Log entry: effective electron mass, volume per atom, band gap and effective hole mass of crystals that contain barium

This entry collects effective electron mass, volume per atom, band gap and effective hole mass of 9 crystals that contain barium. We calculated everything with r2SCAN, using VASP.

```
crystal,electron mass (mₑ),volume per atom (Å³),band gap (eV),hole mass (mₑ)
BaTiSO2 (P4/mmm),0.434,16.17,0.89,0.62
BaPbO2 (P4/mmm),0.205,19.56,0.94,0.21
BaCaMg4P4 (P2/m),0.390,23.40,1.57,0.42
BaHgGeSe4 (Ama2),0.473,30.73,1.64,0.78
Ba2CaTi3O9 (P-3m1),0.623,12.36,2.21,1.18
BaZrAl2O6 (R32),1.589,10.83,3.53,1.04
Ba2HI2F (P2_1/m),0.616,29.18,3.94,1.40
BaHf2PbO6 (Amm2),0.908,14.30,4.21,1.63
CsBaBr3 (Pnma),0.376,41.78,5.02,1.82
```

Effective hole mass and band gap tend to go up together here: where the effective hole mass is larger, the band gap is mostly larger as well. Not every pair follows it. For BaTiSO2 the effective hole mass is 0.62 mₑ and for BaPbO2 it is 0.21 mₑ, but the band gap of BaTiSO2 (0.89 eV) is smaller than that of BaPbO2 (0.94 eV). Of all crystals in the table, CsBaBr3 has the largest band gap (5.02 eV) and BaTiSO2 the smallest band gap (0.89 eV).